Data on volume per atom, formation energy and density for crystals of 5 elements

For each of 16 crystals of 5 elements, the table gives volume per atom, formation energy and density. The values come from calculations with SevenNet-l3i5, carried out in SevenNet.

```
crystal	structure	volume per atom (Å³)	formation energy (eV/atom)	density (g/cm³)
AlGaIn3As3N2	Cm	20.481	-0.15	5.6
MgZnSiGeP4	I-4	20.984	-0.32	3.1
Rb2LuYMg8Sb8	C2/m	30.204	-0.54	4.4
Na2LiGa3Se3S3	P31c	20.180	-0.77	4.1
Na4SiGeS5O	Cm	23.375	-1.13	2.2
Zr3HfNb2C3N3	P31m	12.142	-1.13	8.2
MgZnCd2S2O2	Amm2	19.682	-1.15	4.3
BaCSNCl	P2_1/m	24.547	-1.17	3.1
ZrTiSi2N4O2	P1	14.935	-1.76	3.1
Ba2SrSn4PbO12	I4/mmm	14.334	-1.97	7.2
BaTiSnPbO6	Aem2	15.489	-2.22	6.5
NdTaZnPbO6	F-43m	13.182	-2.25	8.7
HfTiAlCuO6	R3	10.491	-2.64	6.5
BaSrZrSnO6	I-4	14.562	-2.73	6.1
SrHfTiPbO6	I-4	13.191	-2.84	7.8
LiYZrHfO6	I-4	13.164	-3.11	5.8
```

The density is highest for NdTaZnPbO6 (8.7 g/cm³) and lowest for Na4SiGeS5O (2.2 g/cm³). Crystals with a larger volume per atom tend to have a lower density. The tendency does not hold in every case. Compare AlGaIn3As3N2 and ZrTiSi2N4O2: the former has the larger volume per atom (20.481 Å³ against 14.935 Å³), but its density is higher (5.6 g/cm³ against 3.1 g/cm³). Density is mean atomic mass over volume per atom. AlGaIn3As3N2 has the larger volume per atom, but its atoms are heavier on average (69 u against 28 u for ZrTiSi2N4O2), so AlGaIn3As3N2 is denser. Among the 3 crystals that contain silicon, the density averages 2.8 g/cm³. The other crystals average 6.0 g/cm³. For NdTaZnPbO6 and LiYZrHfO6, the volume per atom is 13.182 Å³ and 13.164 Å³ respectively, nearly the same, whereas the density is 8.7 g/cm³ and 5.8 g/cm³.